Computed effective electron mass, density, volume per atom and effective hole mass for a set of crystals of space group Pm

The following table gives the effective electron mass, density, volume per atom and effective hole mass of 8 crystals of space group Pm, as calculated in SIESTA with optB88-vdW.

\begin{tabular}{lrrrr}
\hline
crystal & electron mass (mₑ) & density (g/cm³) & volume per atom (Å³) & hole mass (mₑ) \\
\hline
Si3Ge3N8 & 0.405 & 4.2 & 11.800 & 1.30 \\
Al2GaInP4 & 0.243 & 3.3 & 22.535 & 0.35 \\
Al2GaInN4 & 0.215 & 5.0 & 12.264 & 1.03 \\
ZrTiSe3S3 & 0.502 & 4.4 & 22.026 & 0.53 \\
MgZn2CdO4 & 0.182 & 5.2 & 13.188 & 0.60 \\
YGaIn2N4 & 0.115 & 5.9 & 15.641 & 2.10 \\
Pb2SeSO6 & 0.524 & 6.5 & 15.784 & 2.41 \\
Zn2CdSnO4 & 0.828 & 6.3 & 13.927 & 1.40 \\
\hline
\end{tabular}

In most cases, a higher density goes together with a larger effective hole mass. One exception: MgZn2CdO4 has a higher density than Si3Ge3N8 (5.2 g/cm³ against 4.2 g/cm³), while the effective hole mass of MgZn2CdO4 is smaller (0.60 mₑ against 1.30 mₑ). The 3 crystals that contain oxygen have a mean density of 6.0 g/cm³. For the others, the mean is 4.6 g/cm³. The highest density in the table belongs to Pb2SeSO6 (6.5 g/cm³), and the lowest belongs to Al2GaInP4 (3.3 g/cm³).

It should be kept in mind that some of these crystals exist only on paper. Calculations like these cannot show whether they can be made.